## Volume per atom and density of crystals that contain tellurium

This table brings together 9 crystals that contain tellurium and reports their volume per atom and density, which we compute with PBEsol in VASP 6.6.1. The mean atomic mass in the table follows from the formula and not from the calculations.

\begin{tabular}{lrrrr}
\hline
crystal & structure & volume per atom (Å³) & mean atomic mass (u) & density (g/cm³) \\
\hline
LaTe & CsCl type & 29.03 & 133 & 7.6 \\
In2Te & CdI2 type & 29.70 & 119 & 6.7 \\
In2GeTe4 & I-4m2 & 29.54 & 116 & 6.5 \\
Te2Se & C2 & 28.93 & 111 & 6.4 \\
Sn6Te3Se2S & C2/m & 28.13 & 107 & 6.3 \\
Cd4SnTeS4 & R3m & 21.81 & 82 & 6.3 \\
Sr2CuTeO6 & Fm-3m & 12.38 & 46 & 6.2 \\
MgCdTe2 & P-6m2 & 26.64 & 98 & 6.1 \\
Sn2Te6C & C222 & 41.91 & 113 & 4.5 \\
\hline
\end{tabular}

LaTe has the highest density in the table, 7.6 g/cm³, and Sn2Te6C the lowest, 4.5 g/cm³. Crystals with a higher density tend to have a higher mean atomic mass as well. One exception involves Cd4SnTeS4 and Sn2Te6C. Although Cd4SnTeS4 has the higher density, with 6.3 g/cm³ against 4.5 g/cm³, its mean atomic mass of 82 u is lower than that of Sn2Te6C, 113 u. Although its atoms are heavier, Sn2Te6C is less dense than Cd4SnTeS4. The reason is the volume per atom, which is 41.91 Å³ for Sn2Te6C and 21.81 Å³ for Cd4SnTeS4. With almost equal density (6.3 g/cm³ for Cd4SnTeS4, 6.2 g/cm³ for Sr2CuTeO6), the two crystals still reach quite different values of mean atomic mass, 82 u and 46 u. The 3 crystals that contain tin have a mean density of 5.7 g/cm³, the others one of 6.6 g/cm³.